# On the change in volume per atom and density of states near the Fermi level of point defects in crystals that contain indium

The table below lists the change in volume per atom and density of states near the Fermi level of 12 point defects in crystals that contain indium, all calculated at the HISS level with the unnamed plane-wave code.

| crystal | crystal structure | defect | change in volume (%) | DOS within 0.4 eV of the Fermi level (states/eV per atom) |
|---|---|---|---|---|
| Nb3In | Pm-3n | Ge-doped, cell of 32 atoms | −0.972 | 0.970 |
| Sc9ZrIn2 | P4/mmm | Hf-doped, cell of 24 atoms | −0.487 | 0.901 |
| Sc6In2O | Fm-3m | Pb-doped, cell of 36 atoms | 0.148 | 0.867 |
| InPt7 | Fm-3m | Ga-doped, cell of 64 atoms | −0.462 | 0.853 |
| InAs | rock salt | Ge-doped, cell of 32 atoms | 0.540 | 0.431 |
| InTe | rock salt | Sn-doped, cell of 32 atoms | 0.489 | 0.377 |
| In2Pt | antifluorite | Cd-doped, cell of 24 atoms | 0.019 | 0.342 |
| Zr3InN2 | P6_3/mmc | S-doped, cell of 36 atoms | 2.191 | 0.321 |
| La4InTe3 | I4/mmm | Ga-doped, cell of 32 atoms | −0.733 | 0.314 |
| InSb | Cmcm | Hg-doped, cell of 24 atoms | 1.449 | 0.303 |
| In7Pd3 | Im-3m | Pt-doped, cell of 40 atoms | −0.048 | 0.176 |
| ScInTe2 | R3m | Bi-doped, cell of 28 atoms | −0.475 | 0.095 |

As far as these crystals are concerned, the density of states near the Fermi level and the change in volume per atom seem to vary independently.